# Films that contain sodium: band gap, electron affinity and surface energy

Calculations with PBE in VASP give the band gap, electron affinity and surface energy for the 6 films that contain sodium in the table below.

```
crystal,crystal structure,film,band gap (eV),electron affinity (eV),surface energy (J/m²)
NaBiSeS(100),Pmn2_1,8.4 Å,0.6,3.879,0.227
Na2LiGaAs2(110),Cmce,9.2 Å,0.7,3.384,0.496
NaYbS2(11-20),R-3m,7.8 Å,2.6,2.500,0.786
Na3I2Cl(11-20),P-3m1,4.4 Å,3.6,2.321,0.152
CsNa2BO3(100),Pmmn,11.7 Å,2.2,1.812,0.551
Na3HF2(001),C2/m,19.0 Å,3.9,0.754,0.361
```

The band gap and the electron affinity tend to move in opposite directions: crystals with a larger band gap usually have a smaller electron affinity. NaYbS2(11-20) and CsNa2BO3(100) go against this. Although NaYbS2(11-20) has the larger band gap of the two (2.6 eV and 2.2 eV), its electron affinity of 2.500 eV is larger than the 1.812 eV of CsNa2BO3(100). Of all the crystals in the table, NaBiSeS(100) has the largest electron affinity, 3.879 eV, and Na3HF2(001) the smallest, 0.754 eV.